Calculated density, mean nearest-neighbour distance and band gap for crystals of space group I-4m2

The table gives density, mean nearest-neighbour distance and band gap for 8 crystals of space group I-4m2, calculated with r2SCAN+rVV10 in VASP 6.6.1. Mean atomic mass needs no calculation and is derived from the formula.

```
crystal	density (g/cm³)	mean nearest-neighbour distance (Å)	band gap (eV)	mean atomic mass (u)
Si2CO2	3.18	1.7085	3.2	20.04
Ge2CO2	5.32	1.8430	1.9	37.85
Mg4CdO5	3.83	1.9921	2.3	28.96
YTaO4	6.30	2.0126	3.0	55.64
Sn2CO2	6.59	2.0344	0.6	56.29
Si3Ge2C	3.91	2.1922	0.0	40.25
CdHg4Te5	7.38	2.8302	0.0	155.28
AlPd3Bi2I2	8.45	2.8413	0.0	127.25
```

A larger mean nearest-neighbour distance tends to go with a higher mean atomic mass, though not without exceptions. The tendency fails for Mg4CdO5 and Ge2CO2: mean nearest-neighbour distance 1.9921 Å against 1.8430 Å, mean atomic mass 28.96 u against 37.85 u. The crystal with the larger mean nearest-neighbour distance, Mg4CdO5, has the lower mean atomic mass.